Using VASP at the PBE level, we calculated the net spin moment per atom, lattice parameter a and formation energy of 7 crystals of space group P4_332 that contain carbon. The values are listed below.

| crystal | net moment per atom (μB) | a (Å) | formation energy (eV/atom) |
|---|---|---|---|
| Fe2Au3C | 0.9 | 7.020 | 0.82 |
| Cd2Co3C | 0.3 | 6.690 | 0.46 |
| Zn2Co3C | 0.2 | 6.296 | 0.02 |
| Cr2Pd3C | 0.0 | 6.817 | 0.27 |
| Li2Ni3C | 0.0 | 6.163 | −0.12 |
| Al2Co3C | 0.0 | 6.289 | −0.17 |
| Mn2Pt3C | 0.0 | 6.844 | 0.09 |

At the top of the range for formation energy is Fe2Au3C, with 0.82 eV/atom. At the bottom is Al2Co3C, with −0.17 eV/atom. The lattice parameter a and the formation energy broadly move together. A crystal with a larger lattice parameter a will usually have a higher formation energy, though not always. Compare Mn2Pt3C with Cd2Co3C: Mn2Pt3C has the larger lattice parameter a (6.844 Å against 6.690 Å) but the lower formation energy (0.09 eV/atom against 0.46 eV/atom).